We ran PBEsol calculations in VASP for 15 films that contain platinum. The table shows the resulting mean nearest-neighbour distance and surface energy.

```
crystal        crystal structure    film  mean nearest-neighbour distance (Å)  surface energy (J/m²)
Fe3Ni2Pt(100)               C2/m  15.3 Å                                 2.46                  2.586
CoNiPt(110)                 I4mm   5.6 Å                                 2.43                  2.542
TaPt3(100)                  Pmmn   6.8 Å                                 2.69                  2.115
NiPtSi2(100)              Pmn2_1  10.5 Å                                 2.31                  1.873
PtSi(010)                   Pnma  10.8 Å                                 2.38                  1.705
ZnPt3(111)            Cu3Au type   8.9 Å                                 2.70                  1.697
YZrPt2(010)                 Amm2   3.5 Å                                 2.64                  1.558
Al9Pt2(001)               P2_1/c   8.8 Å                                 2.52                  1.426
Pt2SiSn(100)              Pmn2_1   7.2 Å                                 2.43                  1.407
PtSn(10-10)            NiAs type  14.3 Å                                 2.70                  1.098
CoPtSi2(001)                P2_1   4.7 Å                                 2.33                  1.028
AlPt(110)                 P4/mmm  18.1 Å                                 2.62                  1.024
YZnPt(110)                  I4mm  12.4 Å                                 2.73                  0.963
PtS2(001)                   Pnnm   9.2 Å                                 2.25                  0.632
PtPb4(001)                  Ccce   6.7 Å                                 2.72                  0.615
```

In these crystals, surface energy and mean nearest-neighbour distance do not appear to be related in any clear way. The mean nearest-neighbour distance ranges from 2.25 Å for PtS2(001) to 2.73 Å for YZnPt(110).